## A table of maximum atomic spin moment, degree of spin polarisation near the Fermi level and bulk modulus for crystals of two elements

All the values in the table below come from calculations, not measurements: PBEsol in the unnamed plane-wave code was used to work out the maximum atomic spin moment, degree of spin polarisation near the Fermi level and bulk modulus of 9 crystals of two elements.

```
crystal	max. spin moment of an atom (μB)	degree of spin polarisation (%)	bulk modulus (GPa)
Co3Pt (Cu3Au type)	1.770	64.7	236
Ni7Ru (Fm-3m)	0.781	44.5	236
VCo2 (Immm)	0.808	36.4	241
CoPt7 (Fm-3m)	2.108	33.5	277
Mn3Si (P6_3/mmc)	1.300	44.0	196
TmMg3 (Cu3Au type)	1.292	74.0	33
NiPd3 (Cu3Au type)	0.795	52.3	205
LiNi8 (I4/mmm)	0.592	74.7	188
CoCu3 (Cu3Au type)	1.350	67.8	179
```

In most cases, a crystal whose degree of spin polarisation near the Fermi level is higher has a lower bulk modulus. Not every pair follows this. The bulk modulus of Co3Pt (236 GPa) is higher than that of Mn3Si (196 GPa), even though Co3Pt has a higher degree of spin polarisation near the Fermi level, 64.7 % against 44.0 %. TmMg3 and LiNi8 have nearly the same degree of spin polarisation near the Fermi level (74.0 % and 74.7 %), but their bulk modulus differs clearly: 33 GPa against 188 GPa. Of the crystals in the table, CoPt7 has the highest bulk modulus, at 277 GPa, and TmMg3 has the lowest, at 33 GPa.